Here are 12 films with (11-20) faces, with their electron affinity and minimum direct gap as calculated with PBE0@PBE using GPAW. The atoms sit where a prior relaxation with PBEsol placed them.

```
crystal,crystal structure,film,electron affinity (eV),minimum direct gap (eV)
Ba2HF3(11-20),R3m,4.4 Å,0.437,5.1
RbBa2PCl2(11-20),P-6m2,4.5 Å,1.373,2.5
Rb4PdPtC4(11-20),P-3m1,8.0 Å,1.406,2.4
Li4PCl(11-20),R-3m,10.5 Å,2.207,2.7
AgAuI2(11-20),R3m,4.6 Å,2.683,3.3
MgZnTe2(11-20),R3m,8.8 Å,2.766,3.6
ZnCdTe2(11-20),R3m,8.8 Å,2.980,3.1
ZnSe(11-20),wurtzite,7.9 Å,3.014,3.9
Cd2SeS(11-20),P3m1,4.2 Å,3.155,3.9
MgCdS2(11-20),P3m1,8.2 Å,3.218,4.2
In2AsP(11-20),P3m1,6.3 Å,3.692,2.6
CdSnO3(11-20),R-3,5.5 Å,4.851,3.5
```

Whatever connection there may be between electron affinity and minimum direct gap, it does not show up in these numbers. On average, the electron affinity comes to 3.551 eV for the 4 crystals that contain cadmium, and to 2.197 eV for the rest. CdSnO3(11-20) tops the list for electron affinity with 4.851 eV, while Ba2HF3(11-20) comes last with 0.437 eV.